The table below collects the net spin moment per atom, degree of spin polarisation near the Fermi level and density of states near the Fermi level for 16 crystals that contain ruthenium, computed with WC in SIESTA 5.4.2. One thing to keep in mind is that the structures were relaxed beforehand with a different method, PBE. Mean atomic mass is different: there is no calculation behind it, just the chemical formula.

```
crystal,net moment per atom (μB),mean atomic mass (u),degree of spin polarisation (%),DOS within 0.2 eV of the Fermi level (states/eV per atom)
BaSrRu2O6 (P4/mmm),0.37,52.3,3.26,0.5
MnRu3 (Pmmm),0.43,89.5,5.50,1.1
Fe5Pt2Ru (Cmmm),1.73,96.3,9.07,1.3
Co3Cu5Ru2 (P-6m2),0.38,69.7,14.91,0.8
MnRu3 (Cmmm),0.87,89.5,15.32,1.8
CoRuSiGe (Pm),0.14,65.2,23.28,0.6
Al2CoCuRu2 (Cmmm),0.25,63.1,23.42,0.8
AlInCo4Ru2 (R-3m),1.08,72.5,26.44,0.7
NaRu2BiO6 (R3),0.36,53.0,28.22,0.5
SrRu2PbO6 (I-42m),0.34,59.3,29.41,0.5
TiRuO4 (Cmmm),0.18,35.5,36.17,0.6
CoAg2Ru (Heusler),0.84,93.9,69.65,1.2
ZrRuPb2O6 (C2/m),0.20,70.3,93.34,0.3
Ba2ZrRuO6 (Fm-3m),0.20,56.3,94.91,0.3
Sr2ZrRuO6 (C2/m),0.20,46.4,95.76,0.3
Ca2ZrRuO6 (C2/m),0.20,36.8,99.55,0.3
```

Nothing in the table has a net spin moment per atom above that of Fe5Pt2Ru, 1.73 μB, or below that of CoRuSiGe, 0.14 μB. There's a trend here: go to a larger net spin moment per atom and the mean atomic mass tends to be higher too. One exception is BaSrRu2O6 against ZrRuPb2O6: BaSrRu2O6 has the larger net spin moment per atom (0.37 μB against 0.20 μB), yet its mean atomic mass is lower, 52.3 u against 70.3 u. If you put NaRu2BiO6 next to CoRuSiGe, you see the tendency fail again. The net spin moment per atom of NaRu2BiO6 is larger (0.36 μB against 0.14 μB), but its mean atomic mass (53.0 u) is lower than that of CoRuSiGe (65.2 u). Split the table into the 8 crystals that contain oxygen and the others, and the mean net spin moment per atom is 0.26 μB for the first group and 0.71 μB for the second. Here the calculations say nothing about whether each crystal can be made. Some of them exist only on paper.